**Calculated maximum atomic spin moments of crystals of two elements**

Using VASP 6.6.1 with r2SCAN, the maximum atomic spin moments were calculated for 9 crystals of two elements, and the table below gives the values. No calculation is needed for the mean atomic mass, which is given by the formula.

```
crystal   structure  mean atomic mass (u)  max. spin moment of an atom (μB)
GdSb      rock salt                139.50                              6.79
HoB2         P6/mmm                 62.18                              3.90
Fe3Ni    Cu3Au type                 56.56                              2.88
Fe4Ni          Fmmm                 56.41                              2.79
CoCu2      fluorite                 62.01                              1.98
MnP            Pnma                 42.96                              1.83
Ni3Tc    Cu3Au type                 68.27                              1.81
TiBr2      fluorite                 69.22                              1.68
Ti3Cu4       I4/mmm                 56.83                              0.40
```

The maximum atomic spin moment spans from 0.40 μB for Ti3Cu4 up to 6.79 μB for GdSb. Judging from these values, maximum atomic spin moment and mean atomic mass are not related in any evident manner.